# Computed values of surface energy, electron affinity and band gap for films with (010) faces

The surface energy, electron affinity and band gap of 7 films with (010) faces were calculated with PBE by means of Quantum ESPRESSO. The values are reported in the table below.

```
crystal         crystal structure    film  surface energy (J/m²)  electron affinity (eV)  band gap (eV)
MgSiN2(010)                Pna2_1  13.0 Å                   1.91                   2.509          2.972
GaIn3Sb4(010)                  Cm   6.9 Å                   0.38                   4.336          0.271
CuSbSe2(010)                 Pnma   4.0 Å                   0.12                   4.284          0.590
Ge2TeS(010)                    Cm   4.0 Å                   0.16                   3.944          1.057
AlH3(010)                    Pnnm   3.7 Å                   0.42                   2.941          3.271
HfO2(010)                  Pca2_1   5.0 Å                   1.57                   3.662          3.522
Ge2Sb2Te5(010)                 Cm  12.2 Å                   0.11                   4.061          0.513
```

Of all entries, the band gap of HfO2(010) is the largest, with 3.522 eV. The band gap of GaIn3Sb4(010) is the smallest, with 0.271 eV. As a rule, though not without exceptions, the crystals with the larger electron affinities are those with the smaller band gaps.

The tendency does not hold for HfO2(010) and MgSiN2(010). Here HfO2(010) has the larger electron affinity (3.662 eV, against 2.509 eV for MgSiN2(010)), but its band gap, 3.522 eV, is larger than the 2.972 eV found for MgSiN2(010). Of the crystals listed, 3 contain antimony. Their mean band gap is 0.458 eV, against 2.705 eV for the others.